## Results for sheets that contain sulfur: minimum direct gap and energy above the bulk

The following table gives calculated values for 13 sheets that contain sulfur: the minimum direct gap and energy above the bulk, obtained with PBE+D3(BJ) in GPAW.

| crystal | form | minimum direct gap (eV) | energy above the bulk (J/m²) |
|---|---|---|---|
| Sb4Te3Se2S | 2 layers | 0.29 | 0.47 |
| GeSnSe3S | 4 layers | 0.30 | 0.39 |
| TaIrS4 | single layer | 0.46 | 0.49 |
| Pt4SeS7 | 3 layers | 0.79 | 0.64 |
| Pt3SnSe6S2 | 2 layers | 0.88 | 0.54 |
| TiSn4S10 | single layer | 1.00 | 0.35 |
| Bi4Te2Se3S | single layer | 1.13 | 0.40 |
| Bi4Te4SeS | single layer | 1.26 | 0.42 |
| WMo3Se7S | single layer | 1.52 | 0.56 |
| ZrS2 | 4 layers | 1.60 | 0.43 |
| Pd3P2S8 | 2 layers | 1.70 | 0.45 |
| Mo3SeS5 | single layer | 1.73 | 0.53 |
| Cu2WS4 | 3 layers | 1.87 | 0.43 |

The energy above the bulk ranges from 0.35 J/m² for TiSn4S10 to 0.64 J/m² for Pt4SeS7. No clear connection between the energy above the bulk and the minimum direct gap can be read from this table. Compare Pt3SnSe6S2 and Mo3SeS5. With an energy above the bulk of 0.54 J/m² and 0.53 J/m², they are almost alike in this respect, yet the minimum direct gap is 0.88 eV for Pt3SnSe6S2 and 1.73 eV for Mo3SeS5.